## A data brief on crystals of space group P3m1 that contain sulfur: mean nearest-neighbour distance, band gap, elastic constant C12 and lattice parameter c

For 12 crystals of space group P3m1 that contain sulfur, the mean nearest-neighbour distance, band gap, elastic constant C12 and lattice parameter c were calculated with r2SCAN, using GPAW, and are listed in the table.

| crystal | mean nearest-neighbour distance (Å) | band gap (eV) | C12 (GPa) | c (Å) |
|---|---|---|---|---|
| Hg3TeS2 | 2.61 | 0.000 | 39.5 | 10.697 |
| Hg3TeSeS | 2.66 | 0.000 | 38.3 | 10.834 |
| Zn2HgTe2S | 2.53 | 0.000 | 35.2 | 10.551 |
| Sn3TeSeS | 2.90 | 0.279 | 24.4 | 10.748 |
| MgSnPbS3 | 2.79 | 0.340 | 42.6 | 9.987 |
| Cd4TeSeS2 | 2.60 | 0.408 | 43.4 | 14.082 |
| MgHg2S3 | 2.51 | 0.666 | 47.6 | 10.107 |
| Pb3TeSeS | 3.07 | 0.757 | 26.6 | 10.764 |
| Zn2Cd2SeS3 | 2.42 | 1.213 | 47.9 | 13.339 |
| Pb4TeSeS2 | 2.85 | 1.322 | 42.5 | 13.111 |
| Mg3HgSe2S2 | 2.51 | 1.609 | 45.6 | 13.526 |
| MgZn2S3 | 2.35 | 2.920 | 50.7 | 9.505 |

In most cases, a crystal whose elastic constant C12 is higher has a smaller mean nearest-neighbour distance. Compare MgSnPbS3 with Zn2HgTe2S: the elastic constant C12 is 42.6 GPa for MgSnPbS3 and 35.2 GPa for Zn2HgTe2S, so MgSnPbS3 has the higher elastic constant C12. Its mean nearest-neighbour distance, however, is larger, 2.79 Å against 2.53 Å. Taking only the 7 crystals that contain tellurium, the elastic constant C12 averages 35.7 GPa. The remaining crystals average 46.9 GPa. Some of these crystals exist only on paper, and calculations of this kind do not show which of them can be made.